Below, 18 films that contain titanium are listed together with their mean nearest-neighbour distance and work function. All values were obtained from calculations with PBEsol in the unnamed plane-wave code.

```json
[
  {"crystal": "Ti3Au2Pt(110)", "crystal structure": "–", "film": "7 Å, Pt at the surface", "mean nearest-neighbour distance (Å)": 2.612, "work function (eV)": 4.148},
  {"crystal": "HfTi2NbN4(010)", "crystal structure": "C2/m", "film": "7.6 Å", "mean nearest-neighbour distance (Å)": 2.041, "work function (eV)": 3.300},
  {"crystal": "Hf3TiC4(110)", "crystal structure": "P4/mmm", "film": "6.8 Å", "mean nearest-neighbour distance (Å)": 2.201, "work function (eV)": 4.065},
  {"crystal": "Ti2FeRu(110)", "crystal structure": "–", "film": "8 Å, Ru at the surface", "mean nearest-neighbour distance (Å)": 2.524, "work function (eV)": 4.774},
  {"crystal": "TiW(010)", "crystal structure": "Cmmm", "film": "11.3 Å", "mean nearest-neighbour distance (Å)": 2.677, "work function (eV)": 4.719},
  {"crystal": "Ti2GaC(11-20)", "crystal structure": "P6_3/mmc", "film": "7.6 Å", "mean nearest-neighbour distance (Å)": 2.195, "work function (eV)": 3.166},
  {"crystal": "Ti3Ag(111)", "crystal structure": "Cu3Au type", "film": "11.7 Å", "mean nearest-neighbour distance (Å)": 2.803, "work function (eV)": 4.282},
  {"crystal": "Ti3In3Ir2(10-10)", "crystal structure": "P-62m", "film": "19.0 Å", "mean nearest-neighbour distance (Å)": 2.675, "work function (eV)": 4.220},
  {"crystal": "TiAl2Co3(001)", "crystal structure": "–", "film": "12 Å, Ti at the surface", "mean nearest-neighbour distance (Å)": 2.423, "work function (eV)": 3.836},
  {"crystal": "HfTi4N4(001)", "crystal structure": "I4/m", "film": "8.4 Å", "mean nearest-neighbour distance (Å)": 2.038, "work function (eV)": 2.925},
  {"crystal": "ZrTiCoSi2(100)", "crystal structure": "I-4m2", "film": "5.6 Å", "mean nearest-neighbour distance (Å)": 2.435, "work function (eV)": 4.059},
  {"crystal": "TiTaNb2C4(110)", "crystal structure": "P4mm", "film": "6.6 Å", "mean nearest-neighbour distance (Å)": 2.124, "work function (eV)": 3.553},
  {"crystal": "TiTaC2(11-20)", "crystal structure": "R-3m", "film": "9.3 Å", "mean nearest-neighbour distance (Å)": 2.120, "work function (eV)": 4.066},
  {"crystal": "TiSb2(101)", "crystal structure": "I4/mcm", "film": "8.7 Å", "mean nearest-neighbour distance (Å)": 2.775, "work function (eV)": 4.164},
  {"crystal": "TiSe(10-10)", "crystal structure": "NiAs type", "film": "5.8 Å", "mean nearest-neighbour distance (Å)": 2.530, "work function (eV)": 3.933},
  {"crystal": "TiTaC(11-20)", "crystal structure": "P3m1", "film": "7.6 Å", "mean nearest-neighbour distance (Å)": 2.067, "work function (eV)": 3.434},
  {"crystal": "Ti3Nb3Bi2(10-10)", "crystal structure": "R32", "film": "4.3 Å", "mean nearest-neighbour distance (Å)": 2.640, "work function (eV)": 3.876},
  {"crystal": "TiGaNi(10-10)", "crystal structure": "P-62m", "film": "11.6 Å", "mean nearest-neighbour distance (Å)": 2.449, "work function (eV)": 4.326}
]
```

In most cases, the work function is larger where the mean nearest-neighbour distance is larger. One departure is seen for TiSb2(101), whose mean nearest-neighbour distance of 2.775 Å is larger than the 2.524 Å of Ti2FeRu(110), while its work function of 4.164 eV is smaller than the 4.774 eV of Ti2FeRu(110). Hf3TiC4(110) and Ti2GaC(11-20) have nearly the same mean nearest-neighbour distance (2.201 Å and 2.195 Å), but clearly different values of work function (4.065 eV and 3.166 eV). The largest mean nearest-neighbour distance in the table is found for Ti3Ag(111) (2.803 Å), the smallest for HfTi4N4(001) (2.038 Å).